For 14 crystals that contain oxygen, the density and volume per atom given below were obtained from LDA calculations performed with VASP 6.6.1. The mean atomic mass is not a calculated quantity but follows directly from the chemical formula.

```
crystal         structure  mean atomic mass (u)  density (g/cm³)  volume per atom (Å³)
Mg3SiO              Pm-3m                  23.4             2.74                  14.2
NaGeO3   cubic perovskite                  28.7             4.74                  10.1
Ta2O5                Cmmm                  63.1             7.73                  13.6
NaTiO3   cubic perovskite                  23.8             3.56                  11.1
PbO             NiAs type                 111.6            10.94                  16.9
HfO2               Pca2_1                  70.2            10.97                  10.6
PbO           zinc blende                 111.6             8.85                  20.9
Al2O3                 R3m                  20.4             3.81                   8.9
SrNbO3   cubic perovskite                  45.7             6.00                  12.7
ZnAl2O4            spinel                  26.2             4.73                   9.2
LaCoO3   cubic perovskite                  49.2             7.89                  10.3
CsMoO4              F-43m                  48.8             3.95                  20.5
CuO2                 Cmcm                  31.8             6.00                   8.8
HfSiO4           I4_1/amd                  45.1             7.18                  10.4
```

Among the crystals considered, HfO2 has the highest density (10.97 g/cm³) and Mg3SiO the lowest (2.74 g/cm³). There is a tendency for the mean atomic mass to increase along with the density: crystals with a higher density mostly have a higher mean atomic mass. Not all crystals follow this pattern. The density is higher for CuO2 (6.00 g/cm³) than for CsMoO4 (3.95 g/cm³), whereas the mean atomic mass of CuO2 (31.8 u) is lower than that of CsMoO4 (48.8 u). The lower density of CsMoO4 relative to CuO2, despite its heavier atoms, follows from its larger volume per atom: 20.5 Å³ for CsMoO4 and 8.8 Å³ for CuO2. Density being the ratio of mean atomic mass to volume per atom, no further explanation is needed.